We consider 12 crystals with the Heusler structure that contain indium. Their lattice parameter a, density and elastic constant C12, given in the table, are results of MACE-MPA-0 calculations carried out in MACE.

```
crystal  a (Å)  density (g/cm³)  C12 (GPa)
TmInAu2   6.95             13.4       74.9
InAg2Au   6.72             11.5       85.9
TmInAg2   6.95              9.9       68.2
MnInCo2   6.02              8.7      124.0
MnInNi2   6.08              8.5      121.5
MnInCu2   6.23              8.1      101.8
Lu2MgIn   7.40              8.0       47.8
Li2TmIn   6.81              6.3       40.6
Ba2NdIn   8.61              5.6       23.4
Li2LaIn   7.08              5.0       26.9
Ca2NdIn   7.93              4.5       28.7
Ca2LiIn   7.76              2.9       17.9
```

A general tendency may be observed here: the higher the elastic constant C12, the higher, as a rule, the density. The tendency does not hold in every case. Compare MnInCo2 and TmInAu2: the former has the higher elastic constant C12 (124.0 GPa against 74.9 GPa), but its density is lower (8.7 g/cm³ against 13.4 g/cm³).

A second exception is found in MnInCu2 and TmInAg2: MnInCu2 has the higher elastic constant C12 (101.8 GPa against 68.2 GPa), yet its density of 8.1 g/cm³ is lower than that of TmInAg2, which is 9.9 g/cm³. Grouping the table, we obtain a mean density of 4.7 g/cm³ for the 3 crystals that contain lithium and of 8.7 g/cm³ for all others. Of the crystals in the table, TmInAu2 has the highest density, at 13.4 g/cm³, and Ca2LiIn the lowest, at 2.9 g/cm³.